### Effective hole mass, effective electron mass and band gap computed for a set of crystals that contain arsenic

This table holds the effective hole mass, effective electron mass and band gap for 10 crystals that contain arsenic. None of it is measured: the numbers were computed with RPBE, using SIESTA 5.4.2. Keep in mind that the geometries were taken from a PBEsol relaxation done beforehand. The mean atomic mass column is taken from the formula, not from any of the runs.

| crystal | hole mass (mₑ) | mean atomic mass (u) | electron mass (mₑ) | band gap (eV) |
|---|---|---|---|---|
| AlGaIn4As6 (Cm) | 0.1 | 83.79 | 0.03 | 0.361 |
| Al2Ga5As6P (R3m) | 0.2 | 63.08 | 0.07 | 1.172 |
| Al4Ga4Sb3As5 (Pm) | 0.1 | 70.42 | 0.09 | 0.405 |
| AlIn2AsP2 (P3m1) | 0.2 | 65.58 | 0.09 | 0.959 |
| AlInAsP (Pm) | 0.2 | 61.92 | 0.14 | 1.381 |
| Al2SbAs (Ima2) | 0.2 | 62.66 | 0.15 | 0.669 |
| Al6Sb3As2P (Pm) | 0.2 | 59.00 | 0.20 | 0.704 |
| Al2AsP (Pm) | 0.3 | 39.96 | 0.32 | 1.392 |
| CaLa3As3S (P-6m2) | 0.3 | 89.20 | 0.61 | 0.577 |
| SrLa3As3S (P-6m2) | 0.3 | 95.15 | 0.88 | 0.671 |

If you sort by effective hole mass, you will see the effective electron mass climb along with it for most of the crystals, though not for every one. For Al2Ga5As6P and Al4Ga4Sb3As5 the rule breaks down. The effective hole mass is 0.2 mₑ for Al2Ga5As6P and 0.1 mₑ for Al4Ga4Sb3As5, while the effective electron mass is 0.07 mₑ for Al2Ga5As6P and 0.09 mₑ for Al4Ga4Sb3As5, so the effective electron mass of Al2Ga5As6P is smaller. No crystal in the table has an effective electron mass above that of SrLa3As3S (0.88 mₑ) or below that of AlGaIn4As6 (0.03 mₑ). The 3 crystals that contain gallium have a mean effective electron mass of 0.06 mₑ. The others average 0.34 mₑ.